In this example, 14 crystals of space group C2/m are compared. Their formation energy and net spin moment per atom were calculated with PBE+U, using VASP. It should be kept in mind that such calculations cannot tell whether every crystal listed here can actually be made. Some are known only from calculations.

| crystal | formation energy (eV/atom) | net moment per atom (μB) |
|---|---|---|
| BaSrNi3F10 | -3.079 | 0.00 |
| Ti7Cr2Ag2O19 | -2.836 | 0.13 |
| VMn3Al2O8 | -2.554 | 0.29 |
| NaVCu2F7 | -2.469 | 0.00 |
| Na2V6O13 | -2.411 | 0.29 |
| Na3V6O13 | -2.377 | 0.32 |
| Rb4V2O7 | -2.370 | 0.00 |
| Li2V4O11 | -2.336 | 0.00 |
| CaV4Cu3O12 | -2.111 | 0.05 |
| YCr3Fe4O12 | -2.036 | 0.15 |
| K2Cr6O13 | -2.003 | 0.57 |
| Mn4Co3O8 | -1.687 | 0.33 |
| CsCoTe2O8 | -1.364 | 0.00 |
| Cs6Ni2O5 | -1.214 | 0.00 |

The highest formation energy in the table is found for Cs6Ni2O5 (-1.214 eV/atom), and the lowest formation energy for BaSrNi3F10 (-3.079 eV/atom). If the formation energy and the net spin moment per atom of the crystals are compared, no clear pattern is found. Clearly different values of net spin moment per atom are obtained for Na2V6O13 (0.29 μB) and Rb4V2O7 (0.00 μB), even though their formation energy is nearly the same (-2.411 eV/atom and -2.370 eV/atom).